### Calculated distance to the site's neighbours and change in volume per atom of point defects in crystals that contain titanium

Calculations with revTPSS in VASP 6.6.1 yield the distance to the site's neighbours and change in volume per atom of 13 point defects in crystals that contain titanium, which the table collects.

```
crystal      crystal structure                                           defect  mean distance to neighbours (Å)  change in volume (%)
ZrTi4N5                   Immm                                           25% Bi                            2.390                  13.9
TiO2                      Pnma                                           25% Sb                            2.048                   5.8
ZrHfTi2O8                 Imm2                       Bi-doped, cell of 36 atoms                            2.205                   3.3
HfTiC                      R3m  25% P, +0.5% biaxial strain in the (0001) plane                            2.387                   2.2
TiN                  rock salt                                         12.5% Nb                            2.178                   2.0
SrTiO3                  P4/mmm   16.7% N, +1% biaxial strain in the (001) plane                            2.009                   1.6
Ti4Ni4Si3Ge                 Pm                                         12.5% Sc                            2.743                   1.5
Ti2TaSi3C6                P3m1                       Sc-doped, cell of 36 atoms                            2.162                   1.2
TiTaAl4                   Amm2                       Sn-doped, cell of 36 atoms                            2.888                   1.2
Cs2TiF6                  P-3m1                                          8.33% O                            1.939                   1.0
Hf2Ti3N5                I4/mmm                                            20% O                            2.174                   0.3
TiSiC2                    P3m1    25% V, +2% biaxial strain in the (0001) plane                            1.952                  -0.2
TiRu                 CsCl type                                           25% Zn                            2.626                  -2.6
```

The change in volume per atom does not follow the distance to the site's neighbours in any recognisable way within this table. A nearly equal distance to the site's neighbours, 2.390 Å for ZrTi4N5 with 25% Bi and 2.387 Å for HfTiC with 25% P, does not mean a similar change in volume per atom. The values are 13.9 % and 2.2 %.